### The shear modulus and Poisson's ratio of crystals that contain iridium from calculation

The table lists the calculated shear modulus and Poisson's ratio of 7 crystals that contain iridium, obtained with MACE-MPA-0 in MACE 0.3.16.

```
crystal    structure  shear modulus (GPa)  Poisson's ratio
Ti2Co5Ir        Amm2                 71.8            0.330
Mn6PtIr        P-6m2                 95.9            0.143
IrWO5           Amm2                 54.5            0.347
CoNiIrSi6       Imm2                 45.4            0.378
NiIrSi2           Pm                 79.4            0.306
Nb2Co3Ir3      P-4m2                131.1            0.302
Ga2CoIr       P4/mmm                 53.6            0.379
```

The Poisson's ratio is highest for Ga2CoIr (0.379) and lowest for Mn6PtIr (0.143). The crystals with a higher Poisson's ratio mostly have a lower shear modulus. Against this tendency, Nb2Co3Ir3 has a higher Poisson's ratio than Mn6PtIr (0.302 and 0.143) and still a higher shear modulus (131.1 GPa and 95.9 GPa). Averaged over the 4 crystals that contain cobalt, the Poisson's ratio is 0.347. The remaining crystals average 0.265.